# Longitudinal speed of sound, shear modulus and formation energy of crystals that contain indium

The table lists 8 crystals that contain indium. For each one it gives the longitudinal speed of sound, shear modulus and formation energy. All values were calculated with MACE-MPA-0 in MACE 0.3.16.

\begin{tabular}{lrrrr}
\hline
crystal & structure & longitudinal speed of sound (km/s) & shear modulus (GPa) & formation energy (eV/atom) \\
\hline
Y3InO6 & R3 & 6.3 & 57.0 & -3.1675 \\
ScAl2InCd2O8 & Pm & 6.1 & 41.5 & -2.3718 \\
YAl2Ga4InN8 & Cm & 6.6 & 68.4 & -0.7494 \\
Al2Ga2InP5 & Cm & 6.3 & 40.6 & -0.4582 \\
In7As6P & R3m & 4.0 & 21.5 & -0.2417 \\
Ga4InSb4P & I-4 & 4.0 & 25.6 & -0.1791 \\
In8As4P3N & R3m & 4.2 & 23.6 & -0.1376 \\
Mg2InTlH6 & P4/mmm & 3.8 & 22.2 & 0.0347 \\
\hline
\end{tabular}

Mg2InTlH6 has the highest formation energy in the table, with 0.0347 eV/atom. Y3InO6 has the lowest formation energy, with -3.1675 eV/atom. Crystals with a higher formation energy tend to have a lower shear modulus. Take In8As4P3N and In7As6P. The formation energy of In8As4P3N is higher (-0.1376 eV/atom vs. -0.2417 eV/atom), but its shear modulus is higher (23.6 GPa vs. 21.5 GPa). This goes against the trend. The mean formation energy is -0.2541 eV/atom for the 4 crystals that contain phosphorus. It is -1.5635 eV/atom for the remaining crystals.